# Data on distance to the site's neighbours, substitution energy and density of states near the Fermi level for point defects in crystals that contain molybdenum

Covered here: 9 point defects in crystals that contain molybdenum, each with its distance to the site's neighbours, substitution energy and density of states near the Fermi level as calculated by PBE in the unnamed plane-wave code.

<table>
<tr><th>crystal</th><th>crystal structure</th><th>defect</th><th>mean distance to neighbours (Å)</th><th>substitution energy (eV)</th><th>DOS within 0.4 eV of the Fermi level (states/eV per atom)</th></tr>
<tr><td>Al5Mo</td><td>R-3c</td><td>Zn-doped, cell of 36 atoms</td><td>2.801</td><td>0.18</td><td>0.221</td></tr>
<tr><td>HfMoC2</td><td>P-3m1</td><td>Na-doped, cell of 36 atoms</td><td>2.436</td><td>3.50</td><td>0.389</td></tr>
<tr><td>Ti4Mo4C5</td><td>Cm</td><td>Hf-doped, cell of 26 atoms</td><td>2.253</td><td>0.14</td><td>0.520</td></tr>
<tr><td>NbMo3C2N2</td><td>P3m1</td><td>P-doped, cell of 32 atoms</td><td>2.337</td><td>0.32</td><td>0.315</td></tr>
<tr><td>WMoTe4</td><td>–</td><td>Bi-doped, sheet, cell of 36 atoms</td><td>3.155</td><td>2.61</td><td>0.354</td></tr>
<tr><td>TaMoN2</td><td>P-3m1</td><td>V-doped, cell of 32 atoms</td><td>2.164</td><td>-1.13</td><td>0.427</td></tr>
<tr><td>TiMoN2</td><td>P6_3/mmc</td><td>W-doped, cell of 32 atoms</td><td>2.171</td><td>0.22</td><td>0.531</td></tr>
<tr><td>NbMo2CN2</td><td>P3m1</td><td>B-doped, cell of 24 atoms</td><td>2.236</td><td>0.10</td><td>0.283</td></tr>
<tr><td>NbAl10Mo</td><td>R-3</td><td>Ga-doped, cell of 48 atoms</td><td>2.833</td><td>0.27</td><td>0.233</td></tr>
</table>

- Across the table, distance to the site's neighbours mostly increases along with substitution energy, so a higher substitution energy tends to mean a larger distance to the site's neighbours.
- Consider Na-doped HfMoC2 and Ga-doped NbAl10Mo. Although the substitution energy of Na-doped HfMoC2 is higher (3.50 eV against 0.27 eV), its distance to the site's neighbours is smaller: 2.436 Å against 2.833 Å.
- Of the entries, 4 contain nitrogen. Their mean distance to the site's neighbours is 2.227 Å, against 2.696 Å for the remainder.

Neutral defects only, with energies for atoms exchanged with the pure elements.